### Crystals of space group P4mm: densities

This brief covers 12 crystals of space group P4mm. Their densities, as listed in the table, were calculated with r2SCAN in the unnamed code. Unlike the other columns, the mean atomic mass is determined by the formula alone.

| crystal | mean atomic mass (u) | density (g/cm³) |
|---|---|---|
| W2Si3Ge | 87.4 | 10.506 |
| ZrTi2NbN4 | 42.0 | 6.623 |
| TaNbRu3W | 126.8 | 13.517 |
| YSc2In3N6 | 50.6 | 6.664 |
| Zr2Nb2CN3 | 52.8 | 7.579 |
| Cd2AgCCl | 76.0 | 6.814 |
| HfPbO3 | 86.7 | 10.076 |
| Hf2Si2SeS | 87.4 | 8.178 |
| Ta2Si3Ge | 86.5 | 9.642 |
| NiPtRu3Si5 | 69.7 | 9.290 |
| CaTi2SnO6 | 35.1 | 4.574 |
| CoBiO3 | 63.2 | 9.400 |

Density and mean atomic mass broadly go together in this set, with a higher density usually matched by a higher mean atomic mass. The tendency does not hold for Ta2Si3Ge and Hf2Si2SeS. Although Ta2Si3Ge has a higher density (9.642 g/cm³, against 8.178 g/cm³ for Hf2Si2SeS), its mean atomic mass of 86.5 u is lower than the 87.4 u of Hf2Si2SeS. Density is the mean atomic mass divided by the volume per atom. For Hf2Si2SeS, the heavier atoms are outweighed by a larger volume per atom, 17.739 Å³ compared with 14.891 Å³ for Ta2Si3Ge, and Hf2Si2SeS is therefore the less dense crystal. Averaged over the 3 crystals that contain nitrogen, the density is 6.955 g/cm³. For the remaining crystals the mean is 9.111 g/cm³. Of all entries, the density is highest for TaNbRu3W, at 13.517 g/cm³, and lowest for CaTi2SnO6, at 4.574 g/cm³. It should be borne in mind that such calculations do not show whether every crystal listed can be synthesised. Some are known only as computed structures.